# Comparing outward shift of the neighbours and maximum shift of a host atom in point defects in crystals that contain germanium

Here we have 12 point defects in crystals that contain germanium, and for each one the table lists the outward shift of the neighbours and maximum shift of a host atom, all calculated with PBEsol in GPAW.

```
crystal      crystal structure                                                                        defect  mean outward shift of neighbours (Å)  max. shift of a host atom (Å)
Si3GeSn2                  P3m1                                           Sn-on-Ge antisite, cell of 24 atoms                                  0.12                            0.2
Si4GeC3                  P-43m                                           Ge-on-Si antisite, cell of 32 atoms                                  0.08                            0.1
Si3Ge                     Cmcm  Si-on-Ge antisite, +2.4% biaxial strain in the (010) plane, cell of 32 atoms                                 -0.04                            0.0
CaBe2Ge2                P4/nmm                                    Be vacancy (4-fold site), cell of 29 atoms                                 -0.04                            0.1
GeSb2Te2Se2               R-3m                                           Ge-on-Se antisite, cell of 28 atoms                                 -0.08                            0.1
GeSn2Se4S2                   –             Ge-on-Sn antisite (next to 3 S and 3 Se), sheet, cell of 27 atoms                                 -0.12                            0.1
Si2Ge                       Cm                                    Si vacancy (site 8 of 8), cell of 35 atoms                                 -0.21                            0.3
Si5Ge3                    P3m1                                    Ge vacancy (site 2 of 3), cell of 31 atoms                                 -0.25                            0.5
Si2Ge5C                   P3m1                             C-on-Si antisite (next to 4 Ge), cell of 32 atoms                                 -0.26                            0.3
GeC                      P-6m2                                            C-on-Ge antisite, cell of 36 atoms                                 -0.29                            0.3
Si5Ge2C3                    C2                                            C-on-Ge antisite, cell of 30 atoms                                 -0.32                            0.4
Si7Ge3Sn2                 P3m1                                    Ge vacancy (site 2 of 3), cell of 35 atoms                                 -0.35                            0.6
```

If we look down the outward shift of the neighbours column, the Sn-on-Ge antisite in Si3GeSn2 has the largest outward shift of the neighbours, 0.12 Å, while the Ge vacancy in Si7Ge3Sn2 has the smallest outward shift of the neighbours, -0.35 Å. As a rough rule in this table, a larger maximum shift of a host atom goes along with a smaller outward shift of the neighbours, with some exceptions. Take the Sn-on-Ge antisite in Si3GeSn2 and the Si-on-Ge antisite in Si3Ge, though. The maximum shift of a host atom of the Sn-on-Ge antisite in Si3GeSn2 is larger, 0.2 Å to 0.0 Å, but its outward shift of the neighbours, at 0.12 Å, is larger than the -0.04 Å of the Si-on-Ge antisite in Si3Ge.